The table lists minimum direct gap and mean nearest-neighbour distance for 12 films that contain nitrogen. All values were calculated with PBE in VASP.

```
crystal          crystal structure                   film  minimum direct gap (eV)  mean nearest-neighbour distance (Å)
Sc2AlInN4(010)                C2/m                  7.9 Å                     0.65                                 2.06
AlGaAsN(11-20)                P3m1                  3.6 Å                     2.16                                 1.97
Cs2C2SN2O(100)                   –  8 Å, O at the surface                     4.15                                 1.76
GaInN2(11-20)                 P3m1                  6.8 Å                     0.88                                 1.96
B2AsN(010)                    C2/m                  5.3 Å                     0.56                                 1.57
Ba3BiN(10-10)             P6_3/mmc                 13.5 Å                     0.43                                 2.91
Al2PN(11-20)                  P3m1                  5.2 Å                     1.63                                 1.97
Al3GaPN3(11-20)               P3m1                  8.2 Å                     1.04                                 1.93
InAlN2(11-20)                 P3m1                 10.0 Å                     0.96                                 1.93
AlGaPN(11-20)                  R3m                  7.1 Å                     0.97                                 1.99
Al2GaAs2N(100)                Imm2                  3.8 Å                     2.39                                 2.04
Li2SnN2(10-11)               P-3m1                 10.1 Å                     1.47                                 2.11
```

For Cs2C2SN2O(100) the minimum direct gap is 4.15 eV, the largest value here. For Ba3BiN(10-10) it is 0.43 eV, the smallest value. In this table the mean nearest-neighbour distance and the minimum direct gap show no clear relation. With 2.06 Å and 2.04 Å, the mean nearest-neighbour distances of Sc2AlInN4(010) and Al2GaAs2N(100) nearly match. Their minimum direct gaps, 0.65 eV and 2.39 eV, do not.